Crystals with the cubic Laves structure: maximum zone-centre phonon frequency without LO shift and Drude plasma energy

This section reports maximum zone-centre phonon frequency without LO shift and Drude plasma energy of 13 crystals with the cubic Laves structure, computed with r2SCAN in the unnamed plane-wave code.

\begin{tabular}{lrr}
\hline
crystal & max. phonon at Γ, no LO shift (cm⁻¹) & Drude plasma energy (eV) \\
\hline
TaV2 & 357 & 3.231 \\
TaBe2 & 657 & 3.472 \\
LaAl2 & 314 & 3.787 \\
ZrV2 & 221 & 4.176 \\
TaNb2 & 352 & 4.294 \\
LuAl2 & 431 & 4.309 \\
ZrW2 & 257 & 4.567 \\
ZrMo2 & 323 & 5.088 \\
SrAl2 & 289 & 5.346 \\
NaAu2 & 204 & 5.792 \\
NaAg2 & 214 & 6.086 \\
NaIn2 & 187 & 6.265 \\
MgCu2 & 307 & 7.713 \\
\hline
\end{tabular}

A higher maximum zone-centre phonon frequency without LO shift mostly goes with a lower Drude plasma energy in this set. The tendency does not hold for ZrMo2 compared with ZrV2. With a higher maximum zone-centre phonon frequency without LO shift (323 cm⁻¹, against 221 cm⁻¹ for ZrV2), ZrMo2 has a higher Drude plasma energy, 5.088 eV against 4.176 eV. Averaged over the 3 crystals that contain tantalum, the Drude plasma energy is 3.666 eV, against 5.313 eV for the remaining crystals. At the upper end of the Drude plasma energy range is MgCu2 with 7.713 eV. At the lower end is TaV2 with 3.231 eV.